**Crystals of space group Pmmn that contain tin: lattice parameter b, density and volume per atom**

This entry holds the lattice parameter b, density and volume per atom of 8 crystals of space group Pmmn that contain tin, as calculated with PBEsol in the unnamed code. The mean atomic mass needs no calculation, since it follows from the formula of each crystal.

| crystal | mean atomic mass (u) | b (Å) | density (g/cm³) | volume per atom (Å³) |
|---|---|---|---|---|
| CdSnSbBr | 108.2 | 4.250 | 6.6 | 27.33 |
| CdSnSbCl | 97.1 | 4.282 | 6.2 | 26.05 |
| CdSnSbI | 119.9 | 4.282 | 6.7 | 29.73 |
| Ni3Sn | 73.7 | 5.256 | 9.9 | 12.42 |
| Cu3Sn | 77.3 | 5.437 | 9.3 | 13.83 |
| Ti3Sn | 65.6 | 5.657 | 6.3 | 17.38 |
| Ag3Sn | 110.6 | 5.919 | 10.1 | 18.16 |
| Sn2TeS | 99.3 | 6.079 | 6.0 | 27.36 |

CdSnSbI has the largest volume per atom here, at 29.73 Å³, and Ni3Sn the smallest, at 12.42 Å³. There is a tendency for volume per atom and mean atomic mass to go up together, with some exceptions.

For Sn2TeS and Ag3Sn the order is different: Sn2TeS has the larger volume per atom (27.36 Å³ versus 18.16 Å³), while its mean atomic mass (99.3 u) is lower than that of Ag3Sn (110.6 u). Down the group the volume per atom increases step by step: CdSnSbCl 26.05 Å³, CdSnSbBr 27.33 Å³, CdSnSbI 29.73 Å³.